# On the maximum atomic spin moments of crystals that contain potassium

For 13 crystals that contain potassium, the table gives the maximum atomic spin moments. The values come from calculations with LDA, carried out in GPAW. A separate relaxation with PBEsol supplied the crystal structures. The mean atomic mass in the table comes from the chemical formula, not from the calculations.

```
crystal     structure  max. spin moment of an atom (μB)  mean atomic mass (u)
KTiPBr            R3m                             0.651                  49.5
KMnSb          P4/nmm                             3.520                  71.9
KTiPI             R3m                             0.655                  61.2
KTiPCl            R3m                             0.631                  38.3
KCrSe2            R3m                             2.782                  62.3
KMnSe2            R3m                             3.509                  63.0
KFeSe2           C2/c                             2.504                  63.2
K3Re2Br10O     I4/mmm                             0.794                  81.5
KVTeO            Pmm2                             1.928                  58.4
KVSeO            Pmm2                             1.714                  46.3
KVSe2             R3m                             1.817                  62.0
KMnBi          P4/nmm                             3.650                 101.0
KTiSe2            R3m                             0.000                  61.2
```

As a rule, a higher mean atomic mass goes with a larger maximum atomic spin moment, though the rule need not hold for every pair. Compare K3Re2Br10O with KCrSe2. The mean atomic mass is 81.5 u for K3Re2Br10O and 62.3 u for KCrSe2. The maximum atomic spin moment, however, is 0.794 μB for K3Re2Br10O and 2.782 μB for KCrSe2, so it is smaller for K3Re2Br10O. The comparison of KTiSe2 and KVSeO likewise runs against the tendency. KTiSe2 has a mean atomic mass of 61.2 u, which is higher than the 46.3 u of KVSeO. Its maximum atomic spin moment of 0.000 μB is nevertheless smaller than the 1.714 μB of KVSeO. The mean atomic mass hardly separates KTiPI (61.2 u) from KCrSe2 (62.3 u). The maximum atomic spin moment does, with 0.655 μB against 2.782 μB. Of the crystals in the table, 3 contain manganese. Their maximum atomic spin moment averages 3.560 μB, against 1.348 μB for the others.